Table of volume per atom and Poisson's ratio for crystals of four elements

The unnamed code was used with PBEsol for all entries. The table holds volume per atom and Poisson's ratio. It covers 15 crystals of four elements.

```
crystal             volume per atom (Å³)  Poisson's ratio
ScGeBiTe4 (Cmme)                   30.57            0.273
AlGaIn4As6 (Cm)                    26.22            0.284
Al2In2As3P (Pm)                    24.61            0.281
Li2HgSiSe4 (Ama2)                  23.89            0.330
ZnCu2GeSe4 (I-42m)                 21.40            0.320
CaInAsO (P6_3mc)                   20.88            0.284
Zn3SiGe2P6 (C2)                    19.33            0.252
Zr2TiPtSi4 (Pm)                    15.82            0.361
BaSrZr2O6 (Pmm2)                   14.38            0.277
Mg2ZnCdO4 (P3m1)                   12.85            0.367
Ba2LiRuO6 (Fm-3m)                  12.71            0.281
AlIn2Cu3O6 (C2/m)                  12.31            0.356
Zn2CdC3N6 (C2/m)                   11.27            0.377
NbMoCN (P3m1)                      10.45            0.230
HfNb2VN4 (P-6m2)                   10.17            0.256
```

There is no clear trend between the Poisson's ratio and the volume per atom. High and low values are mixed. The top value of the Poisson's ratio belongs to Zn2CdC3N6: 0.377. The bottom value belongs to NbMoCN: 0.230.